Calculated with RPBE in Quantum ESPRESSO 7.5, the density of states near the Fermi level and work function of 8 films that contain nickel are collected in the table below. The geometries used here were relaxed with PBE in an earlier step.

| crystal | crystal structure | film | DOS within 0.2 eV of the Fermi level (states/eV per atom) | work function (eV) |
|---|---|---|---|---|
| ZrTiNi2Si4(100) | – | 8 Å, Zr at the surface | 0.39 | 3.83 |
| HfTiNi2Si4(100) | – | 8 Å, Hf at the surface | 0.39 | 3.96 |
| Hf2NiRu(110) | P4/mmm | 9.1 Å | 0.83 | 4.01 |
| TiNiSi2(100) | – | 8 Å, Ti at the surface | 0.47 | 4.20 |
| TiNbNi2Si4(100) | – | 8 Å, Nb at the surface | 0.52 | 4.25 |
| Al4Ni3(001) | C2/m | 13.7 Å | 0.55 | 4.28 |
| Ni2SiGe(100) | Pmn2_1 | 3.4 Å | 0.69 | 4.50 |
| MnNi3(111) | Cu3Au type | 8.2 Å | 1.01 | 4.59 |

Averaged over the 4 crystals that contain titanium, the density of states near the Fermi level is 0.44 states/eV per atom, against 0.77 states/eV per atom for the rest. Crystals with a larger work function mostly have a higher density of states near the Fermi level as well. TiNbNi2Si4(100) and Hf2NiRu(110) run against this tendency: TiNbNi2Si4(100) has the larger work function (4.25 eV against 4.01 eV), yet its density of states near the Fermi level is lower, 0.52 states/eV per atom against 0.83 states/eV per atom.